## Results for crystals of three elements: orbital moment of the most magnetic element and magnetocrystalline anisotropy per volume

The table below lists the orbital moment of the most magnetic element and magnetocrystalline anisotropy per volume I have calculated so far for 10 crystals of three elements, using LDA in the unnamed plane-wave code. The mean atomic mass in the table is not a calculated result. It follows directly from the formula of each crystal.

```
crystal   structure  orbital moment of the most magnetic element (μB)  magnetic anisotropy per volume, positive for an easy axis (MJ/m³)  mean atomic mass (u)
Cr2Pd5Pt     I4/mmm                                            0.0380                                                              2.921                 103.9
LaMnGe       P4/nmm                                            0.0207                                                              1.601                  88.8
Mn3Ge2Sn     P6/mmm                                            0.0289                                                              0.294                  71.5
FeCo2Si     Heusler                                            0.0658                                                              0.000                  50.4
ZnFeCo2     Heusler                                            0.0494                                                              0.000                  59.8
FeCu3S4       P-43m                                            0.0021                                                              0.000                  46.8
Mn4Co3Ni     P4/mmm                                            0.0147                                                             -0.012                  56.9
MnRuGe     P6_3/mmc                                            0.0186                                                             -0.172                  76.2
Mn3Ge2Pb     P6/mmm                                            0.0215                                                             -1.608                  86.2
CrPdPt2      P4/mmm                                            0.0370                                                            -10.167                 137.1
```

Among these results, CrPdPt2 has the lowest magnetocrystalline anisotropy per volume (-10.167 MJ/m³) and Cr2Pd5Pt the highest magnetocrystalline anisotropy per volume (2.921 MJ/m³). The values of magnetocrystalline anisotropy per volume do not follow the orbital moment of the most magnetic element in any obvious way.